For 9 films that contain indium, ionisation energy and electron affinity were calculated with HSE06@PBE in GPAW and are given in the table. The crystal structures had been relaxed with PBE beforehand.

```
crystal	crystal structure	film	ionisation energy (eV)	electron affinity (eV)
In2Si2O7(110)	C2/m	15.7 Å	8.638	4.7
AlInS3(10-10)	R-3	7.3 Å	7.102	4.7
In2CdSe4(101)	I-42m	10.6 Å	6.388	4.6
AlGaIn2N4(010)	Cm	5.0 Å	6.094	4.4
InP(110)	zinc blende	10.5 Å	5.576	3.9
AlIn2As2P(010)	Cm	8.4 Å	5.575	3.7
AlIn2As3(100)	I-4m2	8.5 Å	5.347	3.8
InAlSb2(11-20)	R3m	4.5 Å	5.287	3.5
InSb(110)	–	12 Å, Sb at the surface	4.800	3.9
```

On the whole, a higher ionisation energy went with a larger electron affinity in this table. Against this tendency, AlIn2As2P(010) had a higher ionisation energy than InSb(110) (5.575 eV and 4.800 eV) but a smaller electron affinity (3.7 eV and 3.9 eV). Of the crystals listed, In2Si2O7(110) had the highest ionisation energy, 8.638 eV, and InSb(110) the lowest ionisation energy, 4.800 eV.